This table gathers bulk modulus and formation energy for 10 crystals that contain aluminium. All of them came from PET-OMAD-S calculations run in UPET. Calculations of this kind did not show whether all of these crystals could actually be made, and some of them existed only on paper.

| crystal | structure | bulk modulus (GPa) | formation energy (eV/atom) |
|---|---|---|---|
| Al5Ga2InN8 | Cm | 184 | -1.058 |
| NbAlWC | P6_3mc | 177 | -0.319 |
| Al2Ga3In5Sb10 | Pm | 44 | -0.086 |
| Al6AsP5 | C222 | 80 | -0.544 |
| GaAlSb2 | P3m1 | 49 | -0.115 |
| AlIn3N4 | Pm | 145 | -0.339 |
| NbAlWN3 | P-62c | 287 | -0.848 |
| YAlIn2N4 | Pm | 137 | -0.723 |
| AlGa3Sb2N2 | Pmm2 | 76 | -0.064 |
| Al5BP6 | Cm | 89 | -0.425 |

The highest formation energy belonged to AlGa3Sb2N2 (-0.064 eV/atom), the lowest to Al5Ga2InN8 (-1.058 eV/atom). The bulk modulus and the formation energy tended to move in opposite directions in this table. A counterexample came from NbAlWC and Al6AsP5: with 177 GPa the bulk modulus of NbAlWC was higher than the 80 GPa of Al6AsP5, but its formation energy of -0.319 eV/atom was higher than -0.544 eV/atom.